## Films with (001) faces: minimum direct gap, ionisation energy and electron affinity from calculation

The values in the table are the minimum direct gap, ionisation energy and electron affinity of 8 films with (001) faces, each calculated with LDA in PySCF. All crystal structures had been relaxed beforehand using PBEsol.

| crystal | crystal structure | film | minimum direct gap (eV) | ionisation energy (eV) | electron affinity (eV) |
|---|---|---|---|---|---|
| PbTe(001) | rock salt | 9.7 Å | 0.759 | 4.833 | 4.1 |
| CsCl(001) | rock salt | 3.5 Å | 4.320 | 5.577 | 1.3 |
| LiCl(001) | rock salt | 15.4 Å | 5.954 | 7.465 | 1.6 |
| SnSe(001) | rock salt | 8.9 Å | 0.200 | 4.346 | 4.2 |
| KTlCl2(001) | – | 12 Å, Tl at the surface | 2.908 | 5.575 | 2.7 |
| KCl(001) | – | 12 Å, K at the surface | 4.861 | 6.454 | 1.6 |
| RuP4(001) | P-1 | 18.6 Å | 0.431 | 5.328 | 5.0 |
| PbSe(001) | rock salt | 9.2 Å | 0.661 | 4.722 | 4.1 |

Among these crystals, LiCl(001) had the largest minimum direct gap, at 5.954 eV, and SnSe(001) the smallest, at 0.200 eV. Broadly, the crystals with the larger minimum direct gaps were also those with the higher ionisation energies. The tendency did not hold for PbTe(001) and RuP4(001). Although PbTe(001) had the larger minimum direct gap, 0.759 eV against 0.431 eV, its ionisation energy was lower (4.833 eV against 5.328 eV). The 4 crystals that contain chlorine had a mean minimum direct gap of 4.511 eV, the rest one of 0.513 eV.